**Calculated mean nearest-neighbour distance and interlayer binding energy of sheets that contain selenium**

For 15 sheets that contain selenium, the table gives the mean nearest-neighbour distance and interlayer binding energy as calculated with PET-OMat-S+D3(BJ) in UPET.

```
crystal                       form  mean nearest-neighbour distance (Å)  binding energy of the two layers (J/m²)
Sb2Te2Se   turned 180°, Se over Sb                                2.950                                   0.3855
Bi2TeSe2      parallel, Se over Bi                                2.943                                   0.3234
BiSbTeSe2     parallel, Se over Se                                2.901                                   0.1817
Bi2Se2S        parallel, Se over S                                2.875                                   0.3296
BiSbSe3    turned 180°, Se over Se                                2.857                                   0.1837
InSe          parallel, Se over Se                                2.664                                   0.1853
SnSeS         parallel, Se over Sn                                2.642                                   0.3245
HfSeS       turned 180°, Se over S                                2.583                                   0.2463
Sc2CdSe4      parallel, Se over Se                                2.554                                   0.1938
Al2TeSe       parallel, Se over Al                                2.553                                   0.2699
MoSe2         parallel, Se over Mo                                2.527                                   0.5226
PtSe2         parallel, Se over Se                                2.516                                   0.3200
GeSeS        turned 180°, S over S                                2.479                                   0.3216
GaSe          parallel, Se over Ga                                2.464                                   0.2867
PtSeS         parallel, Se over Se                                2.445                                   0.6131
```

The mean nearest-neighbour distance does not follow the interlayer binding energy in any evident way in this table. The mean nearest-neighbour distance ranges from 2.445 Å for PtSeS to 2.950 Å for Sb2Te2Se.